Calculations with MACE-MPA-0, run in MACE 0.3.16, provide the elastic constant C44, elastic constant C33 and maximum zone-centre phonon frequency without LO shift of the 11 crystals that contain phosphorus listed below.

| crystal | C44 (GPa) | C33 (GPa) | max. phonon at Γ, no LO shift (cm⁻¹) |
|---|---|---|---|
| AlP (wurtzite) | 36.48 | 180.6 | 397.4 |
| TaNb2P3 (P-3m1) | 144.44 | 233.4 | 342.6 |
| Mo2AsP (P-6m2) | 142.34 | 439.9 | 275.1 |
| In2BAsP2 (P3m1) | 15.65 | 145.3 | 612.4 |
| NbP (I4_1md) | 97.80 | 295.5 | 279.9 |
| InB2As2P (P3m1) | 23.46 | 140.4 | 580.5 |
| Na3PH6O7 (R3) | 20.63 | 92.6 | 3148.3 |
| GaIn4P5 (R3m) | 26.32 | 124.2 | 336.7 |
| Li2MnCoP2 (P-4m2) | 35.06 | 84.8 | 357.2 |
| Cu3PO4F3 (R3) | 6.45 | 79.0 | 924.7 |
| Cu2PS4 (I-42m) | 28.48 | 57.0 | 425.7 |

- At the upper end of the range of maximum zone-centre phonon frequencies without LO shift stands Na3PH6O7 with 3148.3 cm⁻¹, and at the lower end Mo2AsP with 275.1 cm⁻¹.
- As a rule, those crystals whose maximum zone-centre phonon frequency without LO shift is higher have an elastic constant C44 that is lower.
- Not every crystal fits. AlP has a higher maximum zone-centre phonon frequency without LO shift than GaIn4P5 (397.4 cm⁻¹ against 336.7 cm⁻¹), but a higher elastic constant C44 (36.48 GPa against 26.32 GPa).
- With maximum zone-centre phonon frequencies without LO shift of 342.6 cm⁻¹ and 336.7 cm⁻¹, TaNb2P3 and GaIn4P5 are almost alike in this respect, whereas their elastic constants C44, 144.44 GPa and 26.32 GPa, are clearly apart.